Calculated with HSEsol in the unnamed code, the net spin moment per atom and band gap of 9 crystals of space group R3 that contain oxygen are listed here. All calculations use structures relaxed with PBEsol.

| crystal | net moment per atom (μB) | band gap (eV) |
|---|---|---|
| ScTiAl2O6 | 0.100 | 0.0 |
| TiV3O6 | 0.103 | 0.0 |
| MnAlBi2O6 | 0.400 | 0.0 |
| TiMn3O6 | 0.300 | 1.5 |
| Ni3TeO6 | 0.200 | 2.3 |
| InNi2SbO6 | 0.000 | 2.5 |
| InNi2AsO6 | 0.000 | 2.5 |
| InNi2PO6 | 0.000 | 3.4 |
| ScFeBi2O6 | 0.500 | 3.4 |

Knowing the band gap of a crystal here says little about its net spin moment per atom. The 3 crystals that contain indium have a mean net spin moment per atom of 0.000 μB, the others one of 0.267 μB.

Whether every crystal here can actually be made is not shown by calculations of this kind. Some exist only on paper.